Using VASP at the PBEsol level, we calculated the shear modulus and linear thermal expansion coefficient at 300 K of 6 crystals of space group I4/mmm that contain indium. The values are listed below.

| crystal | shear modulus (GPa) | linear thermal expansion at 300 K (×10⁻⁶/K) |
|---|---|---|
| Sc3InN4 | 139 | 8.68 |
| Sc2InN3 | 132 | 8.74 |
| V2In | 91 | 8.65 |
| Sc2AlIn5 | 33 | 18.25 |
| InAu2 | 19 | 19.63 |
| In | 4 | 30.26 |

As the shear modulus becomes higher, the linear thermal expansion coefficient at 300 K mostly becomes smaller, with some exceptions. The trend does not hold everywhere. Compare Sc3InN4 and V2In, with a shear modulus of 139 GPa and 91 GPa respectively. Although Sc3InN4 has the higher shear modulus, its linear thermal expansion coefficient at 300 K of 8.68 ×10⁻⁶/K is larger than the 8.65 ×10⁻⁶/K found for V2In. The largest linear thermal expansion coefficient at 300 K here is that of In, 30.26 ×10⁻⁶/K, and the smallest is found for V2In, 8.65 ×10⁻⁶/K.